Below are calculated values of formation energy and volume per atom for 11 crystals of space group P6_3/mmc. The calculations used PET-OMAD-S in UPET 0.3.1. The column of mean atomic mass comes from the formula, not from the calculations.

```json
[
  {"crystal": "Cs3AuTe", "mean atomic mass (u)": 144.7, "formation energy (eV/atom)": -0.42, "volume per atom (Å³)": 60.703},
  {"crystal": "CsLiS", "mean atomic mass (u)": 57.3, "formation energy (eV/atom)": -1.17, "volume per atom (Å³)": 26.326},
  {"crystal": "Tl3Ge", "mean atomic mass (u)": 171.4, "formation energy (eV/atom)": 0.16, "volume per atom (Å³)": 26.072},
  {"crystal": "SrCuSb", "mean atomic mass (u)": 91.0, "formation energy (eV/atom)": -0.71, "volume per atom (Å³)": 25.146},
  {"crystal": "Cd2Bi", "mean atomic mass (u)": 144.6, "formation energy (eV/atom)": 0.10, "volume per atom (Å³)": 25.013},
  {"crystal": "BaGe3", "mean atomic mass (u)": 88.8, "formation energy (eV/atom)": -0.41, "volume per atom (Å³)": 24.602},
  {"crystal": "SrPtAs", "mean atomic mass (u)": 119.2, "formation energy (eV/atom)": -0.98, "volume per atom (Å³)": 23.216},
  {"crystal": "Mg3Sn", "mean atomic mass (u)": 47.9, "formation energy (eV/atom)": -0.14, "volume per atom (Å³)": 22.025},
  {"crystal": "Hf3Sb", "mean atomic mass (u)": 164.3, "formation energy (eV/atom)": -0.30, "volume per atom (Å³)": 20.899},
  {"crystal": "Pt2Si3", "mean atomic mass (u)": 94.9, "formation energy (eV/atom)": -0.58, "volume per atom (Å³)": 15.796},
  {"crystal": "Hf3C2", "mean atomic mass (u)": 111.9, "formation energy (eV/atom)": -0.78, "volume per atom (Å³)": 15.002}
]
```

The volume per atom ranges from 15.002 Å³ for Hf3C2 to 60.703 Å³ for Cs3AuTe. These data show no clear trend of volume per atom with mean atomic mass. A similar mean atomic mass does not mean a similar volume per atom. Cs3AuTe has 144.7 u and 60.703 Å³, while Cd2Bi has 144.6 u and 25.013 Å³.